Record of lattice parameter c and Fermi velocity for crystals of the WC type

Runs in the unnamed code with r2SCAN gave the lattice parameter c and Fermi velocity of the 16 crystals of the WC type listed in the table.

\begin{tabular}{lrr}
\hline
crystal & c (Å) & mean Fermi velocity (×10⁵ m/s) \\
\hline
MoN & 2.842 & 6.5 \\
VS & 3.071 & 3.5 \\
TaCu & 4.577 & 5.0 \\
ZrCu & 4.350 & 3.6 \\
InAg & 4.589 & 12.2 \\
IrRu & 4.316 & 5.7 \\
MoSb & 3.570 & 5.6 \\
PtRu & 4.384 & 3.7 \\
ZnPt & 4.075 & 8.0 \\
GaAg & 4.399 & 12.2 \\
RuW & 4.445 & 5.3 \\
AgIr & 4.830 & 3.5 \\
MoGe & 3.553 & 4.3 \\
AlNi & 3.797 & 6.5 \\
LiAg & 4.444 & 10.6 \\
MoP & 3.181 & 6.4 \\
\hline
\end{tabular}

The mean Fermi velocity was 9.6 ×10⁵ m/s among the 4 crystals that contain silver and 5.3 ×10⁵ m/s among the rest. Across these crystals, the lattice parameter c showed no clear dependence on the Fermi velocity.